# Calculated minimum optical phonon frequency and mean nearest-neighbour distance for crystals with the Heusler structure

12 crystals with the Heusler structure. Columns: minimum optical phonon frequency and mean nearest-neighbour distance. Values calculated with MACE-MPA-0, run in MACE.

| crystal | min. optical phonon at Γ (cm⁻¹) | mean nearest-neighbour distance (Å) |
|---|---|---|
| Be2CoNi | 226.4 | 2.2532 |
| MnFe2Si | 198.4 | 2.4158 |
| TiCo2Ge | 185.4 | 2.5133 |
| CrCo2Ge | 177.8 | 2.4940 |
| CuRh2Sn | 157.9 | 2.6943 |
| AlCu2Pt | 150.6 | 2.6000 |
| TiZn2Co | 104.2 | 2.5937 |
| LiIn2Pd | 101.9 | 2.8689 |
| CsLi2Sb | 77.9 | 3.3033 |
| CuAu2Sn | 71.1 | 2.8708 |
| Sr2AuAs | 65.3 | 3.3254 |
| Mg2MnIn | 63.4 | 2.9609 |

Of all entries, Sr2AuAs has the largest mean nearest-neighbour distance and Be2CoNi the smallest (3.3254 Å and 2.2532 Å). In most rows a larger mean nearest-neighbour distance goes with a lower minimum optical phonon frequency. CuRh2Sn and TiZn2Co go against the trend. Mean nearest-neighbour distance: 2.6943 Å and 2.5937 Å. Minimum optical phonon frequency: 157.9 cm⁻¹ and 104.2 cm⁻¹, so the minimum optical phonon frequency of CuRh2Sn is higher.